Listed here are the effective electron mass and band gap of 6 crystals that contain oxygen. Each value was computed with revTPSS in VASP 6.6.1. All calculations start from structures relaxed with PBEsol.

| crystal | electron mass (mₑ) | band gap (eV) |
|---|---|---|
| TaSbO5 (Pmmm) | 0.404 | 0.9 |
| LaLuAl2O6 (R32) | 1.545 | 5.0 |
| Zr2HfTiO8 (I-4) | 2.740 | 3.5 |
| Zn4Ga2O7 (P6_3/mmc) | 0.172 | 0.9 |
| Ba2HfTiO6 (P4/mmm) | 0.615 | 2.4 |
| ZrTiPb2O6 (Amm2) | 0.299 | 2.2 |

Most pairs of crystals follow one pattern. The one with the larger effective electron mass also has the larger band gap. Compare TaSbO5 and ZrTiPb2O6. The effective electron mass is larger for TaSbO5 (0.404 mₑ) than for ZrTiPb2O6 (0.299 mₑ). The band gap is smaller for TaSbO5 (0.9 eV) than for ZrTiPb2O6 (2.2 eV).

Calculations of this kind do not show whether all of these crystals can be made. Some exist only on paper.